Using VASP with r2SCAN+rVV10, I calculated the band gaps of 10 crystals that contain caesium, and these are the values. I used structures that had been relaxed beforehand with PBEsol. I list the mean atomic mass for reference. It comes from the formula, not from the calculations.

```
crystal            mean atomic mass (u)  band gap (eV)
Cs3Bi2 (C2/c)                    163.34           0.00
CsHfSb (P4/nmm)                  144.39           0.00
CsGeI2Br (Pmmm)                  107.85           1.60
CsFeSb (P4/nmm)                  103.50           0.00
CsVSb (P4/nmm)                   101.87           0.00
CsCl (rock salt)                  84.18           5.46
Cs2TeBr3Cl3 (R3m)                 82.16           2.46
Cs2S3 (Cmc2_1)                    72.40           1.64
CsLiTa2O6 (Pmm2)                  59.77           3.28
Cs2RbInF6 (Fm-3m)                 58.01           6.29
```

As a tendency, the crystals whose mean atomic mass is higher have a smaller band gap. CsGeI2Br and CsVSb go against this. CsGeI2Br has the higher mean atomic mass of the two (107.85 u against 101.87 u), but its band gap of 1.60 eV is larger than the 0.00 eV of CsVSb. I find a further exception in Cs2S3 and CsCl. For Cs2S3 I get a mean atomic mass of 72.40 u and a band gap of 1.64 eV, whereas CsCl, with the higher mean atomic mass of 84.18 u, has a band gap of 5.46 eV, which is larger. Averaged over the 3 crystals that contain antimony, the band gap is 0.00 eV, against 2.96 eV for the rest.